For 8 crystals of space group P4mm that contain bismuth, the lattice parameter a and maximum zone-centre phonon frequency without LO shift below were calculated with PET-OMat-S in UPET.

| crystal | a (Å) | max. phonon at Γ, no LO shift (cm⁻¹) |
|---|---|---|
| LaYAu2Bi4 | 4.746 | 117.8 |
| SrCaMn2Bi4 | 4.599 | 169.6 |
| Cs2Mg2BiSb | 5.035 | 233.8 |
| Rb2Mg2BiSb | 4.980 | 238.5 |
| Ba2Pd4Bi3P | 4.427 | 256.7 |
| Ru4BiP | 3.887 | 459.2 |
| In3Cu3Bi2N2 | 4.217 | 463.5 |
| KYTaBiO6 | 4.023 | 755.6 |

The largest lattice parameter a belongs to Cs2Mg2BiSb, at 5.035 Å, and the smallest lattice parameter a to Ru4BiP, at 3.887 Å. Where the lattice parameter a is larger, the maximum zone-centre phonon frequency without LO shift tends to be lower. Cs2Mg2BiSb breaks this tendency: its lattice parameter a is larger than that of LaYAu2Bi4 (5.035 Å against 4.746 Å), yet its maximum zone-centre phonon frequency without LO shift is higher (233.8 cm⁻¹ against 117.8 cm⁻¹).